This table lists bulk modulus, longitudinal speed of sound and effective electron mass for 6 crystals of three elements, all calculated with rSCAN in GPAW.

```
crystal,bulk modulus (GPa),longitudinal speed of sound (km/s),electron mass (mₑ)
TiPdGe (half-Heusler),149.22,5.53,1.173
TiNiGe (half-Heusler),161.78,6.54,0.934
NaLiS (half-Heusler),34.78,5.61,0.346
NaLi3I4 (Pm-3m),19.40,3.03,0.311
RbKTe (half-Heusler),13.15,2.71,0.310
Al4AsP3 (I-42m),87.23,7.53,0.309
```

The highest bulk modulus in the table belongs to TiNiGe, at 161.78 GPa, and the lowest to RbKTe, at 13.15 GPa. Roughly speaking, crystals with a higher longitudinal speed of sound tend to have a higher bulk modulus too. NaLiS and TiPdGe don't follow the trend. The longitudinal speed of sound of NaLiS is 5.61 km/s, that of TiPdGe 5.53 km/s, yet NaLiS has the lower bulk modulus: 34.78 GPa against 149.22 GPa. TiPdGe and NaLiS have nearly the same longitudinal speed of sound, 5.53 km/s and 5.61 km/s, but their bulk modulus differs clearly: 149.22 GPa against 34.78 GPa.